**Crystals of space group Cm and their calculated Young's modulus, formation energy, bulk modulus and Poisson's ratio**

Listed here are 16 crystals of space group Cm together with their Young's modulus, formation energy, bulk modulus and Poisson's ratio, which were computed with MACE-MPA-0 using MACE 0.3.16.

| crystal | Young's modulus (GPa) | formation energy (eV/atom) | bulk modulus (GPa) | Poisson's ratio |
|---|---|---|---|---|
| CaMg5Se6 | 40.5 | -1.338 | 46 | 0.355 |
| Co5Cu | 212.7 | 0.071 | 179 | 0.302 |
| Zn2CdHg3Te6 | 39.4 | -0.331 | 37 | 0.321 |
| BiSb3Te4Se2 | 25.3 | -0.221 | 18 | 0.264 |
| Zn3Be3TeSe5 | 80.3 | -0.628 | 63 | 0.288 |
| Sc3AlGaInN6 | 282.1 | -1.091 | 196 | 0.261 |
| Sc2GaInO6 | 123.5 | -2.688 | 121 | 0.329 |
| BiSbTe2S | 16.9 | -0.234 | 9 | 0.194 |
| WMoSbAsP2 | 184.4 | -0.131 | 145 | 0.287 |
| Zr4Si5Ge3 | 244.3 | -0.627 | 131 | 0.188 |
| Al2GaSb3As4P2 | 55.4 | -0.106 | 53 | 0.325 |
| Zr2HfMoN4 | 297.6 | -1.145 | 264 | 0.312 |
| MgTiSe3 | 44.2 | -1.046 | 30 | 0.256 |
| Cs2Y2Hg2Se3S3 | 31.4 | -1.272 | 24 | 0.278 |
| Ta5NbN3 | 279.9 | -0.904 | 298 | 0.344 |
| Mg2ZnCdTe4 | 36.5 | -0.685 | 36 | 0.332 |

At one end of the range stands Ta5NbN3, whose bulk modulus of 298 GPa is the highest in the table, and at the other end BiSbTe2S, with 9 GPa. There is a general tendency for the Young's modulus to be higher in crystals whose bulk modulus is higher. This is not without exceptions. Zn2CdHg3Te6, whose bulk modulus of 37 GPa is higher than that of MgTiSe3 (30 GPa), has a Young's modulus of 39.4 GPa, which is lower than the 44.2 GPa of MgTiSe3.